## Results for films that contain gallium: work function and maximum atomic spin moment

For 13 films that contain gallium, the work function and maximum atomic spin moment were computed at the PBE level in Quantum ESPRESSO 7.5 and are listed here.

| crystal | crystal structure | film | work function (eV) | max. spin moment of an atom (μB) |
|---|---|---|---|---|
| Al3Ga2Co5(110) | – | 10 Å, Ga at the surface | 4.85 | 0.1 |
| GaNi3(111) | Cu3Au type | 6.2 Å | 4.80 | 0.4 |
| Ti4GaSi2Ge(010) | – | 10 Å, Ge at the surface | 4.06 | 0.6 |
| Ti4AlGaSi2(010) | – | 10 Å, Al at the surface | 4.26 | 0.6 |
| Ti4GaCdSi2(010) | – | 10 Å, Cd at the surface | 4.21 | 0.7 |
| V3GaCo3Si2(110) | – | 12 Å, Ga at the surface | 4.48 | 1.1 |
| Ga2Fe5B3(001) | – | 7 Å, Ga at the surface | 4.25 | 1.7 |
| GaFe3(111) | Cu3Au type | 6.3 Å | 4.75 | 2.6 |
| MnGaCo2(110) | Heusler | 6.1 Å | 4.66 | 3.2 |
| Mn2GaSi(100) | Pmn2_1 | 5.8 Å | 4.40 | 3.2 |
| MnGa(110) | P4/mmm | 11.5 Å | 4.55 | 3.3 |
| MnGaNi2(100) | I4/mmm | 7.6 Å | 4.42 | 3.8 |
| MnGaNiAg(110) | P4mm | 4.0 Å | 4.32 | 3.9 |

The largest maximum atomic spin moment in the table was found for MnGaNiAg(110), at 3.9 μB. The smallest maximum atomic spin moment was that of Al3Ga2Co5(110), at 0.1 μB. Sorting the crystals by maximum atomic spin moment did not bring the work function into any clear order. Taking only the 5 crystals that contain manganese gave a mean maximum atomic spin moment of 3.5 μB. The other crystals averaged 1.0 μB.